**Formation energy, volume per atom and density of crystals of space group Cm that contain sulfur**

The formation energy, volume per atom and density given here for 10 crystals of space group Cm that contain sulfur were obtained by calculation, with PET-OMat-S+D3(BJ) as the method and UPET 0.3.1 as the code.

```
crystal,formation energy (eV/atom),volume per atom (Å³),density (g/cm³)
AlGa3S6,-0.833,18.9,3.8
W4Se3S5,-0.801,18.4,8.5
Cd4Te3S,-0.409,32.1,5.6
Cd5PbTeSeS4,-0.533,28.0,5.4
Al8Se5S3,-0.745,23.4,3.1
As4Te3S3,-0.077,23.9,5.4
Al6Se5S,-0.690,24.0,3.4
Hf2Se3S,-1.430,23.7,7.3
W2MoSe2S4,-0.851,18.3,7.6
Sn3Se4S2,-0.426,24.8,5.5
```

Across the table, crystals with a higher formation energy mostly have a larger volume per atom as well, although the link is not strict. The comparison between W4Se3S5 and Hf2Se3S departs from this pattern, since W4Se3S5 has the higher formation energy, −0.801 eV/atom against −1.430 eV/atom, while its volume per atom is smaller, 18.4 Å³ against 23.7 Å³.